Here are 14 crystals that contain zinc with their minimum direct gaps. None of these numbers were measured. They come from AM05 calculations run in VASP. The structures themselves were not relaxed here. That was done before, with r2SCAN. Unlike the other values, the mean atomic mass is fixed by the formula alone.

\begin{tabular}{lrrr}
\hline
crystal & structure & minimum direct gap (eV) & mean atomic mass (u) \\
\hline
Zn2Si2As3P & C2 & 1.1 & 55.33 \\
ZnS & P6\_3mc & 2.2 & 48.72 \\
Mg2Zn5O7 & R3m & 1.0 & 34.82 \\
ZnCdSe2 & P-4m2 & 0.8 & 83.93 \\
InGaZnO4 & R3m & 1.3 & 44.85 \\
MgZn2CdS4 & P3m1 & 1.7 & 49.46 \\
Mg6ZnCdO8 & P2/m & 2.8 & 28.23 \\
ZnAlNO & Pmc2\_1 & 2.4 & 30.59 \\
Mg5Zn2O7 & C2/m & 3.7 & 26.02 \\
ZnCd5Te4Se2 & P3m1 & 0.3 & 107.98 \\
Zn2SiSnO6 & R3 & 2.6 & 37.35 \\
ZnRh2O4 & spinel & 0.8 & 47.89 \\
Y2ZnP2Br2 & R3m & 0.2 & 66.42 \\
CaZnSi2O6 & C2/c & 4.4 & 25.76 \\
\hline
\end{tabular}

As a rule, the minimum direct gap goes down as the mean atomic mass goes up. It is a tendency, not a law. ZnS and Mg2Zn5O7 go against the trend. The mean atomic mass is 48.72 u for ZnS and 34.82 u for Mg2Zn5O7. But the minimum direct gap is 2.2 eV for ZnS and 1.0 eV for Mg2Zn5O7, so it is larger for ZnS. Likewise, compare Zn2Si2As3P with ZnRh2O4. The mean atomic mass is 55.33 u for Zn2Si2As3P and 47.89 u for ZnRh2O4. The minimum direct gap is 1.1 eV for Zn2Si2As3P and 0.8 eV for ZnRh2O4. Here the crystal with the higher mean atomic mass has the minimum direct gap that is larger. 8 crystals in the table contain oxygen. Their mean minimum direct gap is 2.4 eV. For the rest, it is 1.1 eV. The minimum direct gap ranges from 0.2 eV for Y2ZnP2Br2 up to 4.4 eV for CaZnSi2O6.

These are calculated results. They do not show whether all of the crystals can be made, and some of them exist only on paper.